## Band gap, density and effective hole mass of crystals that contain cadmium

For 15 crystals that contain cadmium, we calculated the band gap, density and effective hole mass with PBEsol, running VASP. Here is what came out.

| crystal | structure | band gap (eV) | density (g/cm³) | hole mass (mₑ) |
|---|---|---|---|---|
| Zn2CdHgTe4 | I-4 | 0.5 | 6.4 | 0.11 |
| Cd4TeSeS2 | I-4 | 0.7 | 5.4 | 0.21 |
| ZnCd2Te3 | Imm2 | 0.8 | 5.8 | 0.16 |
| BeCd3Se2S2 | P3m1 | 0.8 | 5.0 | 0.33 |
| MgZn3CdSe5 | R3m | 0.9 | 5.0 | 0.31 |
| Zn6Cd6TeSe2S9 | P31m | 0.9 | 4.9 | 0.30 |
| MgZn8CdSe10 | P3m1 | 0.9 | 5.2 | 0.42 |
| Mg4Cd4Te5Se3 | Pm | 1.1 | 4.7 | 0.34 |
| Mg2Cd2TeSe3 | C2 | 1.4 | 4.6 | 0.32 |
| MgCdSeS | Cm | 1.5 | 4.1 | 0.43 |
| Zn4CdSeS4 | Cm | 1.5 | 4.6 | 0.33 |
| Mg5Cd3Se8 | P222 | 1.7 | 4.2 | 0.37 |
| Zn3CdS4 | P-43m | 1.7 | 4.4 | 0.35 |
| CrCdO4 | I4_1/amd | 2.1 | 4.9 | 2.81 |
| Mg3CdS4 | Amm2 | 2.5 | 2.7 | 0.78 |

None of the other crystals reaches the effective hole mass of CrCdO4, which is 2.81 mₑ, and none goes below that of Zn2CdHgTe4, which is 0.11 mₑ. On the whole, the band gap follows the effective hole mass upward, although some crystals may not fit the trend. A case that breaks the pattern is MgZn8CdSe10 next to Zn4CdSeS4. Its effective hole mass is larger, 0.42 mₑ compared with 0.33 mₑ, and still its band gap is smaller, 0.9 eV compared with 1.5 eV.